Here I have collected formation energy, mean nearest-neighbour distance and density for 6 crystals of space group Pm that contain silver. All values were calculated with PET-MAD-S 1.6, using UPET.

| crystal | formation energy (eV/atom) | mean nearest-neighbour distance (Å) | density (g/cm³) |
|---|---|---|---|
| LiAg5Sn2 | -0.0725 | 2.921 | 8.772 |
| LiAg5Pb2 | -0.0223 | 2.927 | 10.087 |
| InAg | -0.0134 | 2.883 | 8.885 |
| LiAg5Ge2 | 0.0199 | 2.827 | 8.515 |
| CuAg5Sn2 | 0.0617 | 2.871 | 9.650 |
| CuAg5Ge2 | 0.1619 | 2.769 | 9.360 |

LiAg5Pb2 has the largest mean nearest-neighbour distance here, at 2.927 Å, and CuAg5Ge2 the smallest, at 2.769 Å. Crystals with a larger mean nearest-neighbour distance tend to have a lower formation energy, though not in every case. LiAg5Pb2 and LiAg5Sn2 go against this tendency. LiAg5Pb2 has the larger mean nearest-neighbour distance (2.927 Å against 2.921 Å), yet its formation energy is higher (-0.0223 eV/atom against -0.0725 eV/atom). Down the group the mean nearest-neighbour distance increases step by step: LiAg5Ge2 2.827 Å, LiAg5Sn2 2.921 Å, LiAg5Pb2 2.927 Å.